This table brings together 14 crystals of four elements and their minimum direct gaps. The numbers come from SCAN calculations run in VASP 6.6.1. Before these calculations, all structures were relaxed with PBEsol. The mean atomic mass is not a result of the calculations. It follows directly from the formula.

```
crystal      structure  minimum direct gap (eV)  mean atomic mass (u)
K2GaAgF6         Fm-3m                      2.5                  37.0
ZrHfSi2O8        I-4m2                      5.7                  37.8
BaSrTi2O6       P4/mmm                      2.5                  41.7
K2TaNbO6        P4/mmm                      2.4                  44.8
BaCaZr2O6       P4/mmm                      3.9                  45.6
Sr2ZrSnO6         I4/m                      4.8                  48.1
Sr2ZrHfO6         Amm2                      4.4                  54.1
MgZnCd2S4       P222_1                      2.3                  55.3
AlGa3As2P2          Cm                      1.6                  56.0
CaSn2PbO6         P4mm                      2.8                  58.1
Mg2SiSnAs4         I-4                      1.5                  61.9
Ba2ZrPbO6       P4/mmm                      1.2                  66.9
NbGaPb2O6       P4/mmm                      1.5                  67.3
Al2GaIn2As5         Cm                      0.9                  72.8
```

Of all the crystals in the table, ZrHfSi2O8 has the largest minimum direct gap at 5.7 eV, while Al2GaIn2As5 has the smallest minimum direct gap at 0.9 eV. A higher mean atomic mass mostly goes with a smaller minimum direct gap in this table, although the trend is not strict. Not all crystals follow this pattern. The mean atomic mass is higher for Sr2ZrSnO6 (48.1 u) than for K2GaAgF6 (37.0 u), whereas the minimum direct gap of Sr2ZrSnO6 (4.8 eV) is larger than that of K2GaAgF6 (2.5 eV). The 5 crystals that contain zirconium have a mean minimum direct gap of 4.0 eV. The others average 2.0 eV.